**Change in volume per atom, density of states near the Fermi level and distance to the site's neighbours of point defects in crystals that contain niobium**

The table lists change in volume per atom, density of states near the Fermi level and distance to the site's neighbours for 7 point defects in crystals that contain niobium. All values were calculated at the r2SCAN level with VASP.

```
crystal	crystal structure	defect	change in volume (%)	DOS within 0.4 eV of the Fermi level (states/eV per atom)	mean distance to neighbours (Å)
NbAlWC	P6_3mc	Cd-doped, cell of 32 atoms	1.4	0.41	2.979
Nb3Al	Pm-3n	Ge-doped, cell of 32 atoms	-0.2	1.18	2.872
Nb	bcc	W-doped, cell of 32 atoms	-0.4	1.35	2.818
Nb3MoN4	Pmm2	16.7% Sb	3.9	0.32	2.403
Nb4CN3	Cmmm	16.7% B	1.3	0.39	2.227
TiTaNb4N6	P3m1	16.7% C	1.2	0.33	2.196
Ta5NbN6	P-62m	5.56% C	0.3	0.09	2.138
```

Of all entries, W-doped Nb has the highest density of states near the Fermi level, 1.35 states/eV per atom. Ta5NbN6 with 5.56% C has the lowest one, 0.09 states/eV per atom. Where the density of states near the Fermi level is higher, the distance to the site's neighbours is usually larger too. An example against the trend: W-doped Nb has a density of states near the Fermi level of 1.35 states/eV per atom, Cd-doped NbAlWC one of 0.41 states/eV per atom. The distance to the site's neighbours of W-doped Nb is 2.818 Å, which is smaller than 2.979 Å for Cd-doped NbAlWC. 4 crystals in the table contain nitrogen. Their mean density of states near the Fermi level is 0.28 states/eV per atom, compared with 0.98 states/eV per atom for the remaining ones.